## Silicon vacancies: defect formation energy, outward shift of the neighbours and maximum shift of a host atom

The defect formation energy, outward shift of the neighbours and maximum shift of a host atom of 17 silicon vacancies were obtained from MACE-MPA-0 calculations run in MACE 0.3.16, and the results are tabulated here.

```json
[
  {"crystal": "TaSi4C5", "crystal structure": "P3m1", "defect": "Si vacancy (site 1 of 4), cell of 39 atoms", "defect formation energy (eV)": 6.3, "mean outward shift of neighbours (Å)": 0.24, "max. shift of a host atom (Å)": 0.3},
  {"crystal": "MgSiN2", "crystal structure": "Pna2_1", "defect": "Si vacancy, cell of 31 atoms", "defect formation energy (eV)": 12.0, "mean outward shift of neighbours (Å)": 0.15, "max. shift of a host atom (Å)": 0.2},
  {"crystal": "Si2GeSnO8", "crystal structure": "C2/m", "defect": "Si vacancy, cell of 35 atoms", "defect formation energy (eV)": 12.7, "mean outward shift of neighbours (Å)": 0.19, "max. shift of a host atom (Å)": 0.3},
  {"crystal": "Si3SnO8", "crystal structure": "Immm", "defect": "Si vacancy (4-fold site), cell of 35 atoms", "defect formation energy (eV)": 11.4, "mean outward shift of neighbours (Å)": 0.16, "max. shift of a host atom (Å)": 0.4},
  {"crystal": "SiGe", "crystal structure": "P6_3mc", "defect": "Si vacancy (site 1 of 2), cell of 31 atoms", "defect formation energy (eV)": 2.0, "mean outward shift of neighbours (Å)": -0.53, "max. shift of a host atom (Å)": 1.9},
  {"crystal": "Si4Ge", "crystal structure": "R3m", "defect": "Si vacancy (site 3 of 8), cell of 29 atoms", "defect formation energy (eV)": 2.2, "mean outward shift of neighbours (Å)": -0.31, "max. shift of a host atom (Å)": 0.3},
  {"crystal": "Si3GeO8", "crystal structure": "P-4", "defect": "Si vacancy (site 2 of 2), cell of 23 atoms", "defect formation energy (eV)": 16.2, "mean outward shift of neighbours (Å)": 0.10, "max. shift of a host atom (Å)": 0.2},
  {"crystal": "TaWSi4", "crystal structure": "C2/m", "defect": "Si vacancy (next to 5 Si, 3 Ta and 2 W), cell of 35 atoms", "defect formation energy (eV)": 2.0, "mean outward shift of neighbours (Å)": -0.01, "max. shift of a host atom (Å)": 0.1},
  {"crystal": "HfTiSi4", "crystal structure": "C2/m", "defect": "Si vacancy (next to 2 Hf, 2 Si and 4 Ti), cell of 35 atoms", "defect formation energy (eV)": 1.0, "mean outward shift of neighbours (Å)": -0.05, "max. shift of a host atom (Å)": 0.4},
  {"crystal": "Si3Sn", "crystal structure": "Pmn2_1", "defect": "Si vacancy (next to 4 Si), cell of 31 atoms", "defect formation energy (eV)": 1.3, "mean outward shift of neighbours (Å)": -0.58, "max. shift of a host atom (Å)": 2.2},
  {"crystal": "Pt8Si5Ge3", "crystal structure": "Pm", "defect": "Si vacancy (site 1 of 4), cell of 31 atoms", "defect formation energy (eV)": 1.3, "mean outward shift of neighbours (Å)": 0.01, "max. shift of a host atom (Å)": 0.1},
  {"crystal": "Cr3Si", "crystal structure": "Pm-3n", "defect": "Si vacancy, cell of 31 atoms", "defect formation energy (eV)": 4.0, "mean outward shift of neighbours (Å)": -0.05, "max. shift of a host atom (Å)": 0.0},
  {"crystal": "TaSiC2", "crystal structure": "P3m1", "defect": "Si vacancy (site 1 of 2), +1.5% biaxial strain in the (0001) plane, cell of 31 atoms", "defect formation energy (eV)": 4.9, "mean outward shift of neighbours (Å)": 0.27, "max. shift of a host atom (Å)": 0.3},
  {"crystal": "Si10GeSn", "crystal structure": "Cm", "defect": "Si vacancy (site 2 of 6), cell of 35 atoms", "defect formation energy (eV)": 1.8, "mean outward shift of neighbours (Å)": -0.28, "max. shift of a host atom (Å)": 0.7},
  {"crystal": "SiGe6Sn", "crystal structure": "P3m1", "defect": "Si vacancy, cell of 31 atoms", "defect formation energy (eV)": 0.4, "mean outward shift of neighbours (Å)": -0.54, "max. shift of a host atom (Å)": 2.0},
  {"crystal": "Si3Ge3N8", "crystal structure": "Pm", "defect": "Si vacancy (site 2 of 3), cell of 27 atoms", "defect formation energy (eV)": 11.3, "mean outward shift of neighbours (Å)": 0.02, "max. shift of a host atom (Å)": 0.2},
  {"crystal": "Si7Ge3", "crystal structure": "Cm", "defect": "Si vacancy (site 2 of 7), cell of 29 atoms", "defect formation energy (eV)": 2.5, "mean outward shift of neighbours (Å)": -0.28, "max. shift of a host atom (Å)": 0.5}
]
```

Where the defect formation energy was higher, the outward shift of the neighbours was usually larger too. One counterexample was the Si vacancy in Si3GeO8, whose defect formation energy of 16.2 eV was higher than that of the Si vacancy in TaSiC2, at 4.9 eV. Its outward shift of the neighbours, 0.10 Å, was nevertheless smaller than the 0.27 Å found for the Si vacancy in TaSiC2. Another exception concerned the Si vacancy in SiGe and the Si vacancy in HfTiSi4. Although the Si vacancy in SiGe had the higher defect formation energy, at 2.0 eV against 1.0 eV, its outward shift of the neighbours was smaller, at -0.53 Å against -0.05 Å for the Si vacancy in HfTiSi4.